Calculated mean nearest-neighbour distance and minimum optical phonon frequency of crystals that contain phosphorus

This table collects the calculated mean nearest-neighbour distance and minimum optical phonon frequency of 17 crystals that contain phosphorus. VASP serves for all calculations, which use r2SCAN.

| crystal | structure | mean nearest-neighbour distance (Å) | min. optical phonon at Γ (cm⁻¹) |
|---|---|---|---|
| Cs4CdAsP | R3m | 3.13 | 28 |
| In4SbAs2P | P3m1 | 2.64 | 31 |
| In4SbAsP2 | R3m | 2.61 | 33 |
| GaP | P4_2/mnm | 2.34 | 40 |
| Ga4Sb2AsP | P3m1 | 2.49 | 48 |
| Ga3SbAsP | P3m1 | 2.44 | 51 |
| Al2InBP4 | P3m1 | 2.25 | 57 |
| CdP2 | Pna2_1 | 2.30 | 58 |
| InBSbP | Pmm2 | 2.21 | 58 |
| Ga4Sb2AsP | I-4 | 2.46 | 70 |
| TaNb3As2P2 | Pmm2 | 2.57 | 77 |
| ReP2 | P6_3/mmc | 2.39 | 78 |
| GaBSbP | R3m | 2.14 | 85 |
| Pt2P | antifluorite | 2.48 | 116 |
| Al2InP2N | Imm2 | 2.10 | 126 |
| Ga2PN | P-4m2 | 2.11 | 128 |
| B2SbP | P-4m2 | 2.07 | 215 |

A larger mean nearest-neighbour distance mostly goes with a lower minimum optical phonon frequency in this set. The trend does not hold for TaNb3As2P2 and GaP. Although the mean nearest-neighbour distance of TaNb3As2P2 is larger (2.57 Å against 2.34 Å), its minimum optical phonon frequency is higher (77 cm⁻¹ against 40 cm⁻¹).

Pt2P and Al2InBP4 form another exception. Pt2P has the larger mean nearest-neighbour distance (2.48 Å versus 2.25 Å), yet its minimum optical phonon frequency is higher (116 cm⁻¹ versus 57 cm⁻¹). The minimum optical phonon frequency separates Al2InP2N (126 cm⁻¹) from B2SbP (215 cm⁻¹), even though their mean nearest-neighbour distance nearly matches (2.10 Å and 2.07 Å).